### Effective electron mass, electron affinity, effective hole mass and in-plane Young's modulus in a set of single layers

Using CP2K 2026.2 at the optB88-vdW level, I obtained the effective electron mass, electron affinity, effective hole mass and in-plane Young's modulus for 8 single layers, as tabulated below.

```
crystal	electron mass (mₑ)	electron affinity (eV)	hole mass (mₑ)	in-plane Young's modulus (N/m)
HfO2	1.611	3.199	1.607	163.9
PtO2	1.455	5.755	2.694	131.5
PbCl2	0.447	4.590	1.987	15.7
SnO2	0.334	6.524	3.797	109.6
GaTe	0.296	4.055	1.937	54.1
PbI2	0.288	4.041	1.274	14.2
Sb2S3	0.160	5.563	0.869	70.3
PbSe	0.133	3.251	0.147	19.6
```

Of all entries, HfO2 has the largest effective electron mass (1.611 mₑ) and PbSe the smallest (0.133 mₑ). A larger effective hole mass mostly goes along with a larger effective electron mass in this set. An exception: SnO2 has a larger effective hole mass than HfO2 (3.797 mₑ against 1.607 mₑ), yet its effective electron mass of 0.334 mₑ is smaller than the 1.611 mₑ of HfO2. The 3 crystals that contain oxygen have a mean effective electron mass of 1.133 mₑ, against 0.265 mₑ for the rest.